### Crystals of two elements: density and volume per atom

The table gives calculated values of the density and volume per atom for 10 crystals of two elements. The calculations were done in the unnamed code with revPBE+D3(BJ). Unlike the other columns, the mean atomic mass was not calculated in the runs but simply worked out from the formula.

| crystal | density (g/cm³) | mean atomic mass (u) | volume per atom (Å³) |
|---|---|---|---|
| BN (zinc blende) | 3.5 | 12 | 5.84 |
| AlN (zinc blende) | 3.3 | 20 | 10.37 |
| LiCl (rock salt) | 2.2 | 21 | 15.68 |
| NaCl (CsCl type) | 2.4 | 29 | 20.30 |
| TiN (rock salt) | 5.6 | 31 | 9.17 |
| GaN (zinc blende) | 6.1 | 42 | 11.48 |
| La2O3 (P-3m1) | 6.7 | 65 | 16.26 |
| SnSe2 (P3m1) | 6.0 | 92 | 25.58 |
| NiPt (P4/mmm) | 16.5 | 127 | 12.80 |
| HgTe (zinc blende) | 7.9 | 164 | 34.60 |

The density and the mean atomic mass seem to follow each other: in most cases, a crystal with a higher density also has a higher mean atomic mass. BN departs from this tendency: its density is higher than that of LiCl (3.5 g/cm³ against 2.2 g/cm³), yet its mean atomic mass is lower (12 u against 21 u). For LiCl the volume per atom is 15.68 Å³, compared with 5.84 Å³ for BN. Because density equals the mean atomic mass divided by the volume per atom, this larger volume is why LiCl is the less dense crystal despite its heavier atoms. Of the crystals in the table, NiPt has the highest density, at 16.5 g/cm³, and LiCl has the lowest density, at 2.2 g/cm³.